A comparison of effective electron mass, mean nearest-neighbour distance, band gap and effective hole mass across crystals that contain oxygen

The table below lists the effective electron mass, mean nearest-neighbour distance, band gap and effective hole mass of 10 crystals that contain oxygen, as calculated with AM05 in Quantum ESPRESSO 7.5.

| crystal | structure | electron mass (mₑ) | mean nearest-neighbour distance (Å) | band gap (eV) | hole mass (mₑ) |
|---|---|---|---|---|---|
| Mg2GeO4 | spinel | 0.318 | 1.87 | 3.184 | 0.89 |
| InCuO2 | P6_3/mmc | 0.502 | 1.91 | 0.370 | 2.60 |
| ScAlO3 | R3c | 3.337 | 1.92 | 4.784 | 1.07 |
| CaSiO3 | cubic perovskite | 0.377 | 1.94 | 3.794 | 0.86 |
| LiCoO2 | R-3m | 1.528 | 1.95 | 1.058 | 3.88 |
| BaTiO3 | R3m | 1.172 | 2.05 | 2.462 | 1.54 |
| MgO | rock salt | 0.340 | 2.11 | 4.562 | 0.84 |
| LuYO3 | P3m1 | 0.790 | 2.22 | 4.385 | 0.83 |
| YTlO3 | R32 | 0.261 | 2.22 | 1.116 | 1.98 |
| La2YScO6 | P3m1 | 1.592 | 2.27 | 3.285 | 3.95 |

At the extremes of the table are ScAlO3, whose band gap of 4.784 eV is the largest band gap listed, and InCuO2, whose band gap of 0.370 eV is the smallest band gap. Crystals with a larger effective hole mass tend, on the whole, to have a smaller band gap. La2YScO6 departs from this trend. Its effective hole mass is larger than that of YTlO3 (3.95 mₑ against 1.98 mₑ), yet its band gap is larger (3.285 eV against 1.116 eV). For LiCoO2 and La2YScO6 the effective hole mass is practically the same (3.88 mₑ and 3.95 mₑ), whereas the band gap is not (1.058 eV and 3.285 eV).